### Results for tin vacancies: maximum shift of a host atom, defect formation energy and outward shift of the neighbours

Listed below are the maximum shift of a host atom, defect formation energy and outward shift of the neighbours of 7 tin vacancies, as calculated with SevenNet-0+D3(BJ) using SevenNet 0.13.0.

| crystal | crystal structure | defect | max. shift of a host atom (Å) | defect formation energy (eV) | mean outward shift of neighbours (Å) |
|---|---|---|---|---|---|
| SiSn7 | P-43m | Sn vacancy (next to 1 Si and 3 Sn), cell of 31 atoms | 0.5 | 0.90 | -0.47 |
| SnSe2 | CdI2 type | Sn vacancy, cell of 26 atoms | 1.0 | 2.50 | -0.18 |
| GeSnSe3S | P3m1 | Sn vacancy, cell of 23 atoms | 1.1 | 2.53 | -0.03 |
| SnS2 | CdI2 type | Sn vacancy, cell of 26 atoms | 0.8 | 4.08 | 0.07 |
| Si2GeSn3N8 | C2 | Sn vacancy (site 2 of 2), cell of 27 atoms | 0.3 | 7.63 | -0.07 |
| ZnSnO3 | R32 | Sn vacancy, cell of 39 atoms | 0.3 | 9.89 | 0.16 |
| HfSnO4 | Cm | Sn vacancy (site 2 of 2), cell of 35 atoms | 0.6 | 11.12 | 0.04 |

- With 11.12 eV, the Sn vacancy in HfSnO4 has the highest defect formation energy of all crystals in the table, whereas the defect formation energy of the Sn vacancy in SiSn7 is lowest, at 0.90 eV.
- The outward shifts of the neighbours and defect formation energies in the table are broadly correlated: crystals with a larger outward shift of the neighbours mostly show a higher defect formation energy.
- This trend is not followed by the Sn vacancy in GeSnSe3S and the Sn vacancy in Si2GeSn3N8. For the Sn vacancy in GeSnSe3S, the outward shift of the neighbours is -0.03 Å and the defect formation energy is 2.53 eV, while for the Sn vacancy in Si2GeSn3N8 they are -0.07 Å and 7.63 eV. Thus the outward shift of the neighbours of the Sn vacancy in GeSnSe3S is larger, but its defect formation energy is lower.

All defects were treated as neutral. Their energies are given for exchange of atoms with the pure elements.